## Crystals of two elements and their formation energy, density and volume per atom

The following table collects calculated values of the formation energy, density and volume per atom for 14 crystals of two elements. Each value was obtained with r2SCAN, as implemented in the unnamed plane-wave code.

```
crystal,structure,formation energy (eV/atom),density (g/cm³),volume per atom (Å³)
Au4W,I4/m,0.450,18.990,17.0
NiW,CsCl type,0.398,15.259,13.2
FeTe,NiAs type,0.106,7.620,20.0
V4W3,I4/mmm,-0.059,12.494,14.3
NbRe2,I4/mmm,-0.081,16.329,15.8
Rh7Sn,Fm-3m,-0.137,12.126,14.4
Nb2Ni,I4/mcm,-0.173,8.689,15.6
AlIr7,Fm-3m,-0.243,20.207,14.1
ZnNi,P4/mmm,-0.250,8.913,11.6
VPt4,I4/m,-0.389,18.694,14.8
Pd3P,Pnma,-0.516,9.926,14.6
Th3Si2,P4/mbm,-0.692,9.713,25.7
HfPd3,P6_3/mmc,-0.888,13.096,15.8
NbO2,C2/m,-2.747,5.109,13.5
```

The volume per atom and the formation energy appear to vary independently of each other within this set. The volume per atom ranges from 11.6 Å³ for ZnNi to 25.7 Å³ for Th3Si2.